Point defects in crystals that contain oxygen: maximum shift of a host atom and gap between filled and empty levels

Calculations with PBEsol in the unnamed code gave the maximum shift of a host atom and gap between filled and empty levels of the 14 point defects in crystals that contain oxygen listed here.

```
crystal    crystal structure                                                     defect  max. shift of a host atom (Å)  gap between filled and empty levels (eV)
ZrHfSi2O8              I-4m2                        Zr-on-Hf antisite, cell of 48 atoms                            0.0                                     4.776
Ca3GeO                  Imma                           H interstitial, cell of 31 atoms                            0.1                                     0.000
MgCoGeO4                Imma  O vacancy (next to 1 Co, 1 Ge and 2 Mg), cell of 27 atoms                            0.2                                     0.221
HfVO4                   P2_1                  O vacancy (site 1 of 4), cell of 23 atoms                            0.3                                     0.000
HfTiV2O8                  Cm                  V vacancy (5-fold site), cell of 35 atoms                            0.3                                     0.318
ZrHfO4                P2_1/m                               Hf vacancy, cell of 23 atoms                            0.3                                     0.092
ZnO                 P4_2/mnm                          Li interstitial, cell of 33 atoms                            0.3                                     0.000
In2O3                   Pbcn                          Li interstitial, cell of 41 atoms                            0.4                                     0.000
WMoO6                 P4/nmm                 O vacancy (next to 1 Mo), cell of 31 atoms                            0.6                                     0.000
YGaO3                    R32         O vacancy (next to 2 Ga and 2 Y), cell of 39 atoms                            0.7                                     1.680
AlGa2InO6                 R3                           O interstitial, cell of 41 atoms                            0.7                                     2.097
ZnCdO2                Pmn2_1                          Cu interstitial, cell of 33 atoms                            0.8                                     0.000
Ba2ZrHfO6             P4/mmm                           F interstitial, cell of 31 atoms                            0.8                                     0.149
Na7Al3O8                 P-1                          Li interstitial, cell of 37 atoms                            1.4                                     0.000
```

The Li interstitial in Na7Al3O8 showed the largest maximum shift of a host atom in the table (1.4 Å), while the smallest maximum shift of a host atom, 0.0 Å, was found for the Zr-on-Hf antisite in ZrHfSi2O8. No clear relation between the maximum shift of a host atom and the gap between filled and empty levels appeared in this table.